### Table of substitution energy and maximum atomic spin moment for point defects in crystals that contain titanium

We ran r2SCAN calculations in the unnamed code for 11 point defects in crystals that contain titanium. The table shows the resulting substitution energy and maximum atomic spin moment.

| crystal | crystal structure | defect | substitution energy (eV) | max. spin moment of an atom (μB) |
|---|---|---|---|---|
| Sr2TiFeO6 | Fm-3m | Ba-doped, cell of 40 atoms | 0.411 | 3.265 |
| BaTiO3 | R3m | Na-doped, cell of 45 atoms | 5.110 | 0.046 |
| SrTiO3 | I4/mcm | Ba-doped, cell of 40 atoms | 10.847 | 0.299 |
| ZrTiP2Cl2 | – | Ga-doped, sheet, cell of 36 atoms | 2.228 | 0.159 |
| TiCrN2 | R-3m | Ta-doped, cell of 28 atoms | 1.773 | 2.212 |
| Ti2MnNiO6 | R3 | Cu-doped, cell of 40 atoms | 1.297 | 3.971 |
| TiBi2O5 | Cmc2_1 | P-doped, cell of 32 atoms | 5.607 | 0.453 |
| PbTiO3 | P4mm | Te-doped, cell of 40 atoms | 4.017 | 0.198 |
| TiO2 | I4_1/amd | Na-doped, cell of 54 atoms | 9.809 | 0.336 |
| TiAu2 | I4/mmm | Cd-doped, cell of 27 atoms | 0.868 | 0.578 |
| Ti3VAl2C2 | P3m1 | Mn-doped, cell of 32 atoms | 1.454 | 2.902 |

The substitution energy is highest for Ba-doped SrTiO3 (10.847 eV) and lowest for Ba-doped Sr2TiFeO6 (0.411 eV). Compare the substitution energy and maximum atomic spin moment columns. Mostly, where the substitution energy is higher, the maximum atomic spin moment is smaller.

The trend is not strict. For Ba-doped SrTiO3 the substitution energy is 10.847 eV, for Na-doped BaTiO3 it is 5.110 eV. So Ba-doped SrTiO3 has the higher substitution energy. But the maximum atomic spin moment of Ba-doped SrTiO3 (0.299 μB) is larger than that of Na-doped BaTiO3 (0.046 μB). P-doped TiBi2O5 and Ga-doped ZrTiP2Cl2 are also an exception. P-doped TiBi2O5 has the higher substitution energy (5.607 eV against 2.228 eV). But its maximum atomic spin moment is larger: 0.453 μB against 0.159 μB. 7 crystals in the table contain oxygen. Their mean substitution energy is 5.300 eV. For the others, the mean is 1.581 eV.